# The density of states near the Fermi level, maximum zone-centre phonon frequency without LO shift, transverse speed of sound and Poisson's ratio of crystals that contain platinum from calculation

Each of the 8 crystals that contain platinum in the table has been treated with PBEsol in the unnamed code, and the density of states near the Fermi level, maximum zone-centre phonon frequency without LO shift, transverse speed of sound and Poisson's ratio given there are the results of these calculations.

```
crystal	structure	DOS within 0.2 eV of the Fermi level (states/eV per atom)	max. phonon at Γ, no LO shift (cm⁻¹)	transverse speed of sound (km/s)	Poisson's ratio
Al3PtRhRu	P4mm	0.23	403	3.18	0.30
Al4Ni3Pt	Cmmm	0.38	388	2.96	0.33
Al3PtRu2	Cmmm	0.27	353	3.52	0.26
NbAlPtRu	P4mm	0.71	331	2.76	0.33
PtRhIr2	I4/mmm	1.25	209	3.00	0.27
Ag2PtIr	P4/mmm	1.18	192	1.76	0.39
LaPtSb	P-6m2	0.45	190	1.77	0.35
ZrAu7Pt	Imm2	0.55	182	1.12	0.44
```

Of the crystals listed, Al3PtRhRu has the highest maximum zone-centre phonon frequency without LO shift, at 403 cm⁻¹, and ZrAu7Pt the lowest, at 182 cm⁻¹. The table shows a general tendency for the maximum zone-centre phonon frequency without LO shift to rise with the transverse speed of sound, even if individual crystals depart from it. The tendency is not without exceptions. Thus Al3PtRu2 has a higher transverse speed of sound than Al3PtRhRu (3.52 km/s against 3.18 km/s), yet its maximum zone-centre phonon frequency without LO shift is lower: 353 cm⁻¹ compared with 403 cm⁻¹.